# The density of states near the Fermi level and work function of films that contain tantalum from calculation

Here we turn to 10 films that contain tantalum. Their density of states near the Fermi level and work function, as listed in the table, come from calculations with PBEsol performed in VASP. The crystal structures had been relaxed beforehand with PBE.

```
crystal          crystal structure                    film  DOS within 0.2 eV of the Fermi level (states/eV per atom)  work function (eV)
Ta3Nb(010)                    Cmmm                   7.1 Å                                                      1.347                 4.8
Ta2Nb3N5(11-20)                  –  8 Å, Ta at the surface                                                      0.457                 4.2
TiTaRu2(110)                     –  9 Å, Ta at the surface                                                      0.592                 4.8
Ta7Nb2B6(100)                    –  9 Å, Nb at the surface                                                      0.565                 4.0
TiTaN2(10-10)                P-3m1                   7.6 Å                                                      0.547                 4.1
HfTa2NbO8(010)                Imm2                  10.5 Å                                                      0.397                 3.5
TaW2(10-10)              CdI2 type                  11.8 Å                                                      0.676                 4.3
TaMo(010)                     Cmmm                   7.0 Å                                                      1.024                 4.8
TaNbC2(11-20)                P-6m2                   7.4 Å                                                      0.549                 4.2
TaVC2(11-20)                  R-3m                   7.7 Å                                                      0.649                 4.1
```

Where the work function is larger, the density of states near the Fermi level is usually higher too. The tendency is not without exceptions. Thus Ta2Nb3N5(11-20) has a larger work function than Ta7Nb2B6(100) (4.2 eV against 4.0 eV), yet its density of states near the Fermi level is lower: 0.457 states/eV per atom compared with 0.565 states/eV per atom. No crystal in the table exceeds Ta3Nb(010) in density of states near the Fermi level (1.347 states/eV per atom), and none falls below HfTa2NbO8(010) (0.397 states/eV per atom).